# Calculated volume per atom, minimum optical phonon frequency and formation energy of crystals that contain palladium

The following table holds calculated volume per atom, minimum optical phonon frequency and formation energy for 10 crystals that contain palladium. We run all calculations with PET-OMat-S in UPET.

```
crystal      structure  volume per atom (Å³)  min. optical phonon at Γ (cm⁻¹)  formation energy (eV/atom)
MnFeNi5Pd       P4/mmm                  11.8                              136                      −0.093
Ni2Pd             C2/c                  12.4                              101                       0.031
MnPd2Ge        Heusler                  15.1                               97                      −0.339
PdRu3       Cu3Au type                  14.1                               91                       0.251
BaPd2AsP          P4mm                  22.0                               81                      −0.773
Ni2PdPt            R3m                  13.4                               68                       0.013
Ba2Pd4As3P        P4mm                  22.4                               39                      −0.757
PdPt3SiGe3          Pm                  16.4                               32                      −0.507
FePd              P3m1                  13.9                              −69                       0.007
La2PdSi6          Amm2                  20.5                             −185                      −0.472
```

The table places Ba2Pd4As3P at one end of the volume per atom range, with 22.4 Å³, and MnFeNi5Pd at the other, with 11.8 Å³. The table shows a tendency for formation energy to fall where volume per atom rises. One departure is seen for PdRu3, whose volume per atom of 14.1 Å³ is larger than the 11.8 Å³ of MnFeNi5Pd, while its formation energy of 0.251 eV/atom is higher than the −0.093 eV/atom of MnFeNi5Pd. The 3 crystals that contain nickel have a mean volume per atom of 12.5 Å³, the others one of 17.8 Å³.

Negative frequencies in the table mark imaginary modes. When one appears, the structure is not stable as given.